### The density of states near the Fermi level, distance to the site's neighbours and change in volume per atom of point defects in crystals that contain titanium

Each of the 10 point defects in crystals that contain titanium in this table comes with its density of states near the Fermi level, distance to the site's neighbours and change in volume per atom, as calculated with LDA in the unnamed plane-wave code.

```
crystal	crystal structure	defect	DOS within 0.4 eV of the Fermi level (states/eV per atom)	mean distance to neighbours (Å)	change in volume (%)
Sr2TiRuO6	P4/mmm	La-doped, cell of 40 atoms	0.330	2.68	0.267
Ti2Ga	P6_3/mmc	Zn-doped, cell of 36 atoms	1.057	2.75	-0.027
TiTaNbC3	P3m1	Mo-doped, cell of 24 atoms	0.343	2.18	-0.686
Sr2TiNbO6	P4/mmm	Sn-doped, cell of 40 atoms	0.218	2.01	1.704
Ti5Al2C3	R-3m	Nb-doped, cell of 40 atoms	0.355	2.19	0.502
TiAlCu2	Heusler	Hf-doped, cell of 32 atoms	0.439	2.62	1.227
Ti3IrSi4	Pm	6.25% Bi	0.559	2.85	4.009
TiTaAl2	C2/m	Pb-doped, cell of 36 atoms	0.586	2.88	1.384
Zr3HfTiN5	R3m	Pb-doped, cell of 40 atoms	0.315	2.41	2.422
TiMo3C2N2	P-3m1	12.5% P	0.353	2.29	2.597
```

Ti3IrSi4 with 6.25% Bi has the largest change in volume per atom in the table, at 4.009 %, and Mo-doped TiTaNbC3 the smallest, at −0.686 %. In this table, distance to the site's neighbours and change in volume per atom show no clear connection. Although the distance to the site's neighbours of Ti3IrSi4 with 6.25% Bi (2.85 Å) is close to that of Pb-doped TiTaAl2 (2.88 Å), the two differ clearly in change in volume per atom: 4.009 % for Ti3IrSi4 with 6.25% Bi, 1.384 % for Pb-doped TiTaAl2.